We worked through 10 crystals that contain scandium in the unnamed code, computing the Young's modulus and Poisson's ratio of each with LDA, and the results went into the table below.

```
crystal                Young's modulus (GPa)  Poisson's ratio
Sc3In2N5 (R-3m)                       315.53             0.25
YSc2In2N5 (Imm2)                      298.37             0.25
Y2ScInN4 (R-3m)                       287.00             0.25
ScAl2GaO6 (R3)                        286.46             0.29
YScAl2O6 (R3)                         245.10             0.29
LaScNb2O8 (C2)                        155.76             0.34
Sc2GaCo (P4/mmm)                      116.54             0.33
ScPdSn (half-Heusler)                  97.91             0.36
Sc2CdSnO6 (P-6m2)                      88.81             0.40
Sc2SeO2 (I-4m2)                        81.60             0.40
```

There was a rough trend the other way round: a higher Poisson's ratio tended to come with a lower Young's modulus. An exception we marked was LaScNb2O8. Its Poisson's ratio of 0.34 was higher than the 0.33 of Sc2GaCo, but its Young's modulus of 155.76 GPa came out higher than the 116.54 GPa of Sc2GaCo. Averaged over the 3 crystals that contain indium, the Young's modulus came to 300.30 GPa, and over the rest to 153.17 GPa. Sc3In2N5 stood out with the highest Young's modulus of the set, 315.53 GPa, and Sc2SeO2 with the lowest Young's modulus, 81.60 GPa.